Mean nearest-neighbour distance, density of states near the Fermi level and density, calculated with SCAN in VASP, for 9 crystals of two elements. Values are below.

| crystal | mean nearest-neighbour distance (Å) | DOS within 0.2 eV of the Fermi level (states/eV per atom) | density (g/cm³) |
|---|---|---|---|
| PdTe2 (CdI2 type) | 2.70 | 0.46 | 8.4 |
| TiSe2 (P4_2/mnm) | 2.49 | 0.13 | 5.0 |
| Pd3Sn (Fm-3m) | 2.74 | 0.40 | 11.4 |
| TiAl (CsCl type) | 2.74 | 0.97 | 3.9 |
| TaPd (CsCl type) | 2.77 | 1.21 | 14.7 |
| TiTa (P4/nmm) | 2.79 | 1.67 | 11.0 |
| Hg3Sb (Pmmm) | 3.15 | 0.40 | 11.7 |
| CsO2 (I4/mmm) | 1.88 | 2.29 | 4.0 |
| TiS2 (P4_2/mnm) | 2.37 | 0.07 | 3.2 |

Crystals with a larger mean nearest-neighbour distance mostly have a higher density too. Not without exceptions. Compare TiAl and TiSe2. TiAl has the larger mean nearest-neighbour distance, 2.74 Å against 2.49 Å. But its density is lower, 3.9 g/cm³ against 5.0 g/cm³. Similar mean nearest-neighbour distance, different density: TiAl (2.74 Å, 3.9 g/cm³) and TiTa (2.79 Å, 11.0 g/cm³). Hg3Sb has the largest mean nearest-neighbour distance in the table, 3.15 Å. CsO2 has the smallest, 1.88 Å.